The following table holds calculated values of the electron affinity, band gap, ionisation energy and mean nearest-neighbour distance for 6 sheets that contain selenium. The calculations were done with PBE in SIESTA.

| crystal | electron affinity (eV) | band gap (eV) | ionisation energy (eV) | mean nearest-neighbour distance (Å) |
|---|---|---|---|---|
| WMoSe4 | 3.91 | 1.47 | 5.4 | 2.57 |
| Bi2Te2Se | 4.52 | 0.95 | 5.5 | 3.10 |
| Bi2Se3 | 5.09 | 0.93 | 6.0 | 2.95 |
| Zr2TeSe3 | 5.33 | 0.30 | 5.6 | 2.73 |
| GeSn2Se6 | 5.47 | 0.44 | 5.9 | 2.69 |
| GeSnSe4 | 5.66 | 0.29 | 5.9 | 2.67 |

The band gap and the electron affinity broadly run in opposite directions: the crystals with a larger band gap mostly have a smaller electron affinity. This does not hold for GeSn2Se6 and Zr2TeSe3. The band gap of GeSn2Se6 is larger (0.44 eV against 0.30 eV), but its electron affinity is larger, at 5.47 eV against 5.33 eV. Of all crystals listed, WMoSe4 has the largest band gap, at 1.47 eV, and GeSnSe4 the smallest, at 0.29 eV.